Crystals that contain tin and their mean nearest-neighbour distance, formation energy, density of states near the Fermi level and density

We worked through 15 crystals that contain tin in VASP, computing the mean nearest-neighbour distance, formation energy, density of states near the Fermi level and density of each with PBE+D3(BJ), and the results went into the table below.

<table>
<tr><th>crystal</th><th>mean nearest-neighbour distance (Å)</th><th>formation energy (eV/atom)</th><th>DOS within 0.2 eV of the Fermi level (states/eV per atom)</th><th>density (g/cm³)</th></tr>
<tr><td>TaSn2Te6 (P-3m1)</td><td>2.91</td><td>-0.13</td><td>0.645</td><td>7.602</td></tr>
<tr><td>SnTeSe (R3m)</td><td>2.93</td><td>-0.11</td><td>0.599</td><td>6.623</td></tr>
<tr><td>SnTeSe (P6_3mc)</td><td>2.93</td><td>-0.10</td><td>0.585</td><td>6.581</td></tr>
<tr><td>SnTeSe (P-6m2)</td><td>2.95</td><td>-0.10</td><td>0.580</td><td>6.589</td></tr>
<tr><td>PtSn2Te6 (P-3m1)</td><td>2.91</td><td>-0.23</td><td>0.506</td><td>7.876</td></tr>
<tr><td>MoSnTeS3 (P3m1)</td><td>2.61</td><td>-0.46</td><td>0.424</td><td>5.701</td></tr>
<tr><td>GeSnTe2S2 (Pm)</td><td>2.66</td><td>-0.17</td><td>0.365</td><td>5.604</td></tr>
<tr><td>MoSnSe2S2 (Cm)</td><td>2.50</td><td>-0.37</td><td>0.358</td><td>5.768</td></tr>
<tr><td>Al2CuSnO6 (P-3m1)</td><td>1.91</td><td>-1.94</td><td>0.309</td><td>4.990</td></tr>
<tr><td>Sn3Te2Se4 (P-3m1)</td><td>2.82</td><td>-0.27</td><td>0.279</td><td>6.310</td></tr>
<tr><td>HfSnTe2S2 (P3m1)</td><td>2.69</td><td>-0.73</td><td>0.276</td><td>6.481</td></tr>
<tr><td>CdSnTe2 (P-6m2)</td><td>2.87</td><td>-0.06</td><td>0.268</td><td>5.419</td></tr>
<tr><td>TaSn2Se6 (P-3m1)</td><td>2.68</td><td>-0.46</td><td>0.267</td><td>6.831</td></tr>
<tr><td>Li2AuSn (F-43m)</td><td>2.78</td><td>-0.60</td><td>0.245</td><td>8.307</td></tr>
<tr><td>Al2SnPbO6 (P-3m1)</td><td>1.94</td><td>-2.01</td><td>0.112</td><td>6.448</td></tr>
</table>

SnTeSe (P-6m2) stood out with the largest mean nearest-neighbour distance of the set, 2.95 Å, and Al2CuSnO6 with the smallest mean nearest-neighbour distance, 1.91 Å. Crystals whose mean nearest-neighbour distance was larger usually had a formation energy that was higher as well, with some exceptions. One exception was HfSnTe2S2 against MoSnSe2S2. HfSnTe2S2 had the larger mean nearest-neighbour distance (2.69 Å against 2.50 Å), yet its formation energy was lower, -0.73 eV/atom against -0.37 eV/atom.